Each of the 7 crystals of space group Immm in the table was calculated with PBEsol in VASP 6.6.1, and the columns give the resulting density and effective hole mass.

| crystal | density (g/cm³) | hole mass (mₑ) |
|---|---|---|
| Lu2TaNbO8 | 8.2 | 2.3 |
| Zr3SnO8 | 5.7 | 1.9 |
| TaNb3Al4O16 | 5.5 | 1.6 |
| Ga4InN5 | 7.6 | 0.6 |
| Mg2MnSe3 | 4.8 | 0.5 |
| Li9SbAs2 | 3.1 | 0.3 |
| Li9Sb2As | 3.3 | 0.3 |

The effective hole mass generally follows the density: a higher density mostly comes with a larger effective hole mass. The tendency does not hold for Ga4InN5 and Zr3SnO8. With 7.6 g/cm³ against 5.7 g/cm³, Ga4InN5 leads in density, while its effective hole mass of 0.6 mₑ is smaller than the 1.9 mₑ of Zr3SnO8. For the 3 crystals that contain oxygen, the mean density comes to 6.5 g/cm³. The remaining crystals average 4.7 g/cm³.